## Crystals of space group Cm with their calculated density, minimum direct gap and effective hole mass

The table lists the density, minimum direct gap and effective hole mass of 10 crystals of space group Cm. All values were calculated with r2SCAN in VASP 6.6.1.

```
crystal,density (g/cm³),minimum direct gap (eV),hole mass (mₑ)
Al2Ga2InSb5,5.021,0.83,0.120
Sc5InN6,4.280,2.28,0.457
Al2GaInSb4,4.908,0.74,0.133
MgZnS2,3.033,3.44,0.617
ScAl2B5N8,3.477,3.22,2.415
Be5HgTe6,5.707,2.21,0.300
AlIn4As4P,5.091,0.63,0.115
AlGaInSb3,5.139,0.67,0.097
Mg2ZnCdS4,3.281,2.65,0.536
Mg5HgTe6,4.428,2.07,0.395
```

The minimum direct gap mostly follows the effective hole mass. A larger effective hole mass usually comes with a larger minimum direct gap. Compare Al2GaInSb4 with Al2Ga2InSb5. With 0.133 mₑ against 0.120 mₑ, Al2GaInSb4 has the larger effective hole mass. Its minimum direct gap, however, is smaller, at 0.74 eV against 0.83 eV.